The table below lists the band gap, ionisation energy and electron affinity of 7 films with (11-20) faces, all calculated with r2SCAN in GPAW 26.7.0. A prior relaxation with PBE fixes the crystal structures used here.

```
crystal          crystal structure             film  band gap (eV)  ionisation energy (eV)  electron affinity (eV)
Mg3TeSeS(11-20)               P3m1            4.3 Å           3.52                    6.42                     2.9
GaAlP2(11-20)                  R3m            3.9 Å           2.42                    6.11                     3.7
AlP(11-20)                wurtzite           11.7 Å           2.20                    6.04                     3.8
SiGe(11-20)               wurtzite  7.9 Å, H-capped           1.97                    4.96                     3.0
GaAs(11-20)               wurtzite           10.1 Å           1.49                    5.39                     3.9
LiGaAsI(11-20)                 R3m           12.4 Å           1.37                    5.24                     3.9
GaAlAs2(11-20)                 R3m           10.2 Å           1.14                    5.42                     4.3
```

Mg3TeSeS(11-20) has the largest band gap in the table, 3.52 eV, while GaAlAs2(11-20) has the smallest, 1.14 eV. Sort the crystals by electron affinity, and their band gaps mostly run the other way. With an electron affinity of 3.7 eV, GaAlP2(11-20) outranks SiGe(11-20) at 3.0 eV. Its band gap, however, comes out larger: 2.42 eV for GaAlP2(11-20) against 1.97 eV for SiGe(11-20). On average, the band gap comes to 1.33 eV for the 3 crystals that contain arsenic and to 2.53 eV for the rest.